In the following table, 9 films that contain niobium are compared by their work function and density of states near the Fermi level, as calculated with PBEsol in CP2K. The crystal structures were relaxed beforehand with r2SCAN.

| crystal | crystal structure | film | work function (eV) | DOS within 0.2 eV of the Fermi level (states/eV per atom) |
|---|---|---|---|---|
| Hf4NbC3N2(010) | Imm2 | 9.0 Å | 3.28 | 0.235 |
| NbSiC2(11-20) | R3m | 4.8 Å | 4.34 | 0.267 |
| TaNbSe8(100) | P422 | 17.6 Å | 5.32 | 0.313 |
| NbSi2(0001) | P6_222 | 4.4 Å | 4.62 | 0.540 |
| Nb2SbC(11-20) | P6_3/mmc | 5.0 Å | 4.24 | 0.767 |
| Ta2NbP3(10-10) | P-62m | 4.9 Å | 4.56 | 0.834 |
| NbRh(101) | P4/mmm | 9.1 Å | 4.70 | 0.978 |
| TiNb2Mo3(101) | P4/mmm | 12.0 Å | 3.78 | 1.098 |
| Ta6Nb(100) | C2/m | 5.1 Å | 4.30 | 1.196 |

Knowing the density of states near the Fermi level of a crystal in this table gives little indication of its work function. Of the crystals listed, Ta6Nb(100) has the highest density of states near the Fermi level, at 1.196 states/eV per atom, and Hf4NbC3N2(010) has the lowest, at 0.235 states/eV per atom.